We calculated the layer spacing and effective hole mass for 13 sheets that contain sulfur using r2SCAN+D3(BJ) in VASP, and the results are gathered in the table.

| crystal | form | layer spacing (Å) | hole mass (mₑ) |
|---|---|---|---|
| HfTiS4 | 2 layers | 5.81 | 0.224 |
| InSbS | 4 layers | 5.63 | 6.618 |
| Sn3Se4S2 | 2 layers | 6.20 | 0.360 |
| W4Se7S | 2 layers | 6.54 | 1.173 |
| Sn2Se3S | 3 layers | 6.18 | 0.391 |
| SnS2 | 2 layers | 5.98 | 0.448 |
| MoS2 | 4 layers | 6.17 | 0.748 |
| Sn2SeS3 | 3 layers | 6.06 | 0.477 |
| ZrSeS | 2 layers | 6.08 | 0.239 |
| WS2 | 3 layers | 6.21 | 0.747 |
| GaS | 2 layers | 7.78 | 4.846 |
| In4Te2SeS | 2 layers | 8.63 | 0.266 |
| WMo3S8 | 2 layers | 6.19 | 1.032 |

In this table the layer spacing and the effective hole mass show no clear relation to each other. The largest layer spacing in the table belongs to In4Te2SeS, at 8.63 Å. At the other end, InSbS has the smallest layer spacing, at 5.63 Å.